For 11 point defects in crystals that contain magnesium we tabulate the density of states near the Fermi level, change in volume per atom and distance to the site's neighbours. These are computed results, obtained with r2SCAN using VASP 6.6.1.

```
crystal   crystal structure                      defect  DOS within 0.4 eV of the Fermi level (states/eV per atom)  change in volume (%)  mean distance to neighbours (Å)
BaMg2              P6_3/mmc  La-doped, cell of 36 atoms                                                      0.789                  -1.6                            3.826
BaMg14Ga               Amm2                    7.14% Sn                                                      0.437                   0.1                            3.239
Mg                      hcp  Pb-doped, cell of 36 atoms                                                      0.344                   0.7                            3.204
Mg5In                 P-62m  Si-doped, cell of 36 atoms                                                      0.373                  -1.3                            3.093
MgZn2              P6_3/mmc                      25% Li                                                      0.257                  -1.4                            3.022
MgCuSi                P-62m                    11.1% Mn                                                      0.343                  -1.7                            2.925
LaMg2Ni                Cmcm                      25% Pd                                                      0.576                   1.8                            2.894
MgAu              CsCl type  Zn-doped, cell of 32 atoms                                                      0.275                   0.0                            2.859
MgAu2                I4/mmm                      20% Zn                                                      0.273                  -1.2                            2.819
MgAgSb         half-Heusler  Ge-doped, cell of 24 atoms                                                      0.133                  -2.1                            2.709
MgCu              CsCl type  Al-doped, cell of 32 atoms                                                      0.276                  -1.1                            2.588
```

The highest density of states near the Fermi level in the table belongs to La-doped BaMg2, at 0.789 states/eV per atom, and the lowest to Ge-doped MgAgSb, at 0.133 states/eV per atom. The distance to the site's neighbours and the density of states near the Fermi level tend to rise together: a larger distance to the site's neighbours mostly goes with a higher density of states near the Fermi level. Compare Pb-doped Mg with LaMg2Ni with 25% Pd. The distance to the site's neighbours is 3.204 Å for Pb-doped Mg and 2.894 Å for LaMg2Ni with 25% Pd, so Pb-doped Mg has the larger distance to the site's neighbours, but its density of states near the Fermi level is lower: 0.344 states/eV per atom against 0.576 states/eV per atom. Compare also MgZn2 with 25% Li with Al-doped MgCu. Of the two, MgZn2 with 25% Li has the larger distance to the site's neighbours, 3.022 Å as opposed to 2.588 Å, and yet the lower density of states near the Fermi level, 0.257 states/eV per atom as opposed to 0.276 states/eV per atom. Compare LaMg2Ni with 25% Pd and Zn-doped MgAu: their distances to the site's neighbours are almost equal, at 2.894 Å and 2.859 Å, whereas their densities of states near the Fermi level differ markedly, at 0.576 states/eV per atom and 0.275 states/eV per atom.